Crystals of two elements: calculated effective electron mass, effective hole mass and minimum direct gap

The table below collects the calculated effective electron mass, effective hole mass and minimum direct gap of 7 crystals of two elements, obtained with WC in Elk. The structures used here had been relaxed beforehand with PBEsol. Only the mean atomic mass was not calculated, since it follows directly from the formula.

<table>
<tr><th>crystal</th><th>electron mass (mₑ)</th><th>hole mass (mₑ)</th><th>mean atomic mass (u)</th><th>minimum direct gap (eV)</th></tr>
<tr><td>CdSe (wurtzite)</td><td>0.052</td><td>0.160</td><td>95.7</td><td>0.5</td></tr>
<tr><td>InP (zinc blende)</td><td>0.042</td><td>0.104</td><td>72.9</td><td>0.5</td></tr>
<tr><td>Li3P (P6_3/mmc)</td><td>0.288</td><td>0.651</td><td>12.9</td><td>2.1</td></tr>
<tr><td>AgBr (rock salt)</td><td>0.182</td><td>0.496</td><td>93.9</td><td>2.5</td></tr>
<tr><td>Li2Se (antifluorite)</td><td>0.370</td><td>0.564</td><td>31.0</td><td>3.3</td></tr>
<tr><td>HfO2 (fluorite)</td><td>0.793</td><td>0.749</td><td>70.2</td><td>3.7</td></tr>
<tr><td>ZrO2 (fluorite)</td><td>0.764</td><td>0.705</td><td>41.1</td><td>3.8</td></tr>
</table>

Broadly, the minimum direct gap and the effective electron mass move in the same direction: the larger the one, the larger the other, with some exceptions. One exception is AgBr: its minimum direct gap is larger than that of Li3P (2.5 eV against 2.1 eV), yet its effective electron mass, 0.182 mₑ, is smaller than that of Li3P, 0.288 mₑ.